Below you'll find maximum atomic spin moments of 10 crystals that contain oxygen, as calculated with B3LYP in the unnamed plane-wave code. Before these runs, all structures were relaxed with PBE. Mean atomic masses are taken from the formulas rather than calculated.

| crystal | max. spin moment of an atom (μB) | mean atomic mass (u) |
|---|---|---|
| Gd2O3 (P-3m1) | 6.840 | 72 |
| GdScO3 (P-3m1) | 6.809 | 50 |
| FeAgO2 (Cmcm) | 3.974 | 49 |
| Gd3Sc4InO12 (P3m1) | 6.805 | 48 |
| GdSc2InO6 (P-3m1) | 6.793 | 46 |
| GdSc4In3O12 (P3m1) | 6.786 | 44 |
| FeCuC2O6 (R-3) | 3.955 | 24 |
| CoCO3 (R-3c) | 2.632 | 24 |
| NiCO3 (R-3c) | 1.714 | 24 |
| MnCO3 (R-3c) | 4.305 | 23 |

The largest maximum atomic spin moment in the table belongs to Gd2O3 at 6.840 μB, and the smallest to NiCO3 at 1.714 μB. Crystals with a larger maximum atomic spin moment mostly have a higher mean atomic mass as well, though not in every case.

Compare GdSc2InO6 with FeAgO2: GdSc2InO6 has the larger maximum atomic spin moment, 6.793 μB against 3.974 μB, while its mean atomic mass of 46 u is lower than the 49 u of FeAgO2. MnCO3 and FeCuC2O6 break the pattern as well. The maximum atomic spin moment of MnCO3 is larger, at 4.305 μB compared with 3.955 μB, but its mean atomic mass (23 u) is lower than that of FeCuC2O6 (24 u). The 5 crystals that contain gadolinium have a mean maximum atomic spin moment of 6.807 μB, the others one of 3.316 μB. Similar maximum atomic spin moment doesn't guarantee similar mean atomic mass. For Gd2O3 and Gd3Sc4InO12, the maximum atomic spin moment is 6.840 μB and 6.805 μB, while the mean atomic mass is 72 u and 48 u.